The table below lists the ionisation energy and minimum direct gap of 8 films with (100) faces that contain oxygen, all calculated with HSE06@PBE in GPAW. These calculations start from structures relaxed with PBEsol, not with the method used for the properties themselves.

| crystal | crystal structure | film | ionisation energy (eV) | minimum direct gap (eV) |
|---|---|---|---|---|
| ZrHfO4(100) | P2_1 | 5.0 Å | 8.40 | 5.2 |
| SiGeO4(100) | P-42_1m | 8.6 Å | 9.85 | 4.8 |
| MgZnO2(100) | Pmn2_1 | 8.2 Å | 7.21 | 3.9 |
| HfSnO4(100) | Cmmm | 6.8 Å | 8.95 | 3.5 |
| RbTlO(100) | P4/nmm | 5.1 Å | 4.29 | 2.4 |
| LaBiSe2O(100) | P4/nmm | 8.2 Å | 5.55 | 1.5 |
| Sr4As2O(100) | I4/mmm | 9.6 Å | 2.98 | 1.0 |
| Sr4Sb2O(100) | I4/mmm | 9.9 Å | 3.14 | 0.9 |

Of the crystals listed, ZrHfO4(100) has the largest minimum direct gap, 5.2 eV, and Sr4Sb2O(100) the smallest, 0.9 eV. As a rule, though not always, a crystal with a larger minimum direct gap also has a higher ionisation energy. The trend does not hold for ZrHfO4(100) and SiGeO4(100). With 5.2 eV, ZrHfO4(100) has the larger minimum direct gap (against 4.8 eV for SiGeO4(100)), but its ionisation energy is lower: 8.40 eV against 9.85 eV.